**Crystals with the half-Heusler structure: maximum zone-centre phonon frequency without LO shift and volume per atom**

This table holds calculated maximum zone-centre phonon frequency without LO shift and volume per atom for 11 crystals with the half-Heusler structure. The method is PBEsol, the program GPAW.

```
crystal  max. phonon at Γ, no LO shift (cm⁻¹)  volume per atom (Å³)
CaTlBi                                 125.55                  33.7
LiSnBi                                 178.78                  30.8
LiCdBi                                 222.63                  26.1
NaAlGe                                 269.57                  21.0
LiCdAs                                 271.09                  20.2
CoSiGe                                 299.94                  13.6
LiInSi                                 300.03                  19.8
LiCdP                                  303.94                  18.4
TiNiSi                                 345.02                  14.0
LiGaSi                                 358.30                  17.0
LiAlSi                                 372.08                  17.2
```

A higher maximum zone-centre phonon frequency without LO shift tends to go with a smaller volume per atom. LiAlSi and CoSiGe run against this: LiAlSi has the higher maximum zone-centre phonon frequency without LO shift (372.08 cm⁻¹ against 299.94 cm⁻¹), yet its volume per atom is larger (17.2 Å³ against 13.6 Å³). The series LiAlSi 17.2 Å³, LiGaSi 17.0 Å³, LiInSi 19.8 Å³ replaces one element by the next in its group, yet the volume per atom follows no single direction.